Listed below are 15 crystals of space group P3m1 together with their mean nearest-neighbour distance and formation energy. Each value comes from a calculation with PBEsol in VASP 6.6.1. The calculations do not establish that every crystal here can be made, and a few exist only on paper.

| crystal | mean nearest-neighbour distance (Å) | formation energy (eV/atom) |
|---|---|---|
| GaBSb2 | 2.38 | 0.31 |
| Mg6Cd2Se3S5 | 2.48 | -1.15 |
| Cd6Te2Se3S | 2.64 | -0.48 |
| TiTa3Co8 | 2.46 | -0.28 |
| MgZn2SnO4 | 2.01 | -1.62 |
| MgSiBi2 | 2.70 | 0.27 |
| Al3Pt4Ir | 2.55 | -0.62 |
| Al3Sb3AsP5 | 2.47 | -0.05 |
| Ta3NbAl8 | 2.65 | -0.21 |
| HfSi2C3 | 1.93 | -0.08 |
| BeSnS2 | 2.27 | -0.58 |
| Si7Ge2Sn7 | 2.52 | 0.15 |
| HfMo2CN2 | 2.16 | -0.68 |
| TiNb3Co8 | 2.46 | -0.24 |
| Co2PCl | 2.18 | -0.12 |

Of the crystals in the table, GaBSb2 has the highest formation energy, at 0.31 eV/atom, and MgZn2SnO4 has the lowest, at -1.62 eV/atom. Knowing the formation energy of a crystal in this table says little about its mean nearest-neighbour distance.